The table lists mean nearest-neighbour distance, density and band gap for 6 crystals that contain oxygen, all calculated with r2SCAN+D3(BJ)-ATM+SOC in the unnamed code.

```
crystal,structure,mean nearest-neighbour distance (Å),density (g/cm³),band gap (eV)
H4CN2O,Pnma,1.074,1.6,5.79
AlIrO4,I4_1md,1.886,8.1,0.00
GaIrO4,I4_1md,1.926,8.8,0.00
InIrO4,I4_1md,1.955,8.8,0.00
LaAlO3,cubic perovskite,2.046,6.6,4.03
PtSO,P4/nmm,2.273,10.6,0.00
```

In most pairs of crystals, the one with the larger band gap had the lower density. The highest density was found for PtSO, at 10.6 g/cm³. The lowest density was that of H4CN2O, at 1.6 g/cm³.